### Table of point defects in crystals that contain boron with maximum gap near the Fermi level and maximum atomic spin moment

Below are 8 point defects in crystals that contain boron. Their maximum gap near the Fermi level and maximum atomic spin moment were calculated with LDA. The program was SIESTA 5.4.2. Structure relaxation was done separately, with r2SCAN.

```
crystal   crystal structure                                     defect  max. gap near the Fermi level (eV)  max. spin moment of an atom (μB)
Mg3BN3               P4/mmm           B interstitial, cell of 57 atoms                                0.66                              0.13
CuBC4N4               P-43m                 Ga-doped, cell of 40 atoms                                2.51                              0.23
GaBO3                  R-3c                 Ge-doped, cell of 40 atoms                                2.58                              0.32
AlBN2                Pmc2_1           H interstitial, cell of 65 atoms                                2.87                              0.35
BAsO4                   I-4         B-on-As antisite, cell of 30 atoms                                3.72                              0.42
AlBO3                  R-3c                 Si-doped, cell of 40 atoms                                4.28                              0.43
AlGaB4N6                 Pm  N vacancy (site 3 of 6), cell of 23 atoms                                2.37                              0.43
BN                 wurtzite                B vacancy, cell of 47 atoms                                4.53                              0.55
```

The B vacancy in BN has the largest maximum gap near the Fermi level, with 4.53 eV. The B interstitial in Mg3BN3 has the smallest, with 0.66 eV. As a rule, a larger maximum atomic spin moment goes with a larger maximum gap near the Fermi level in this table. An exception is the N vacancy in AlGaB4N6. Its maximum atomic spin moment of 0.43 μB is larger than the 0.35 μB of the H interstitial in AlBN2. Its maximum gap near the Fermi level of 2.37 eV is smaller than the 2.87 eV of the H interstitial in AlBN2.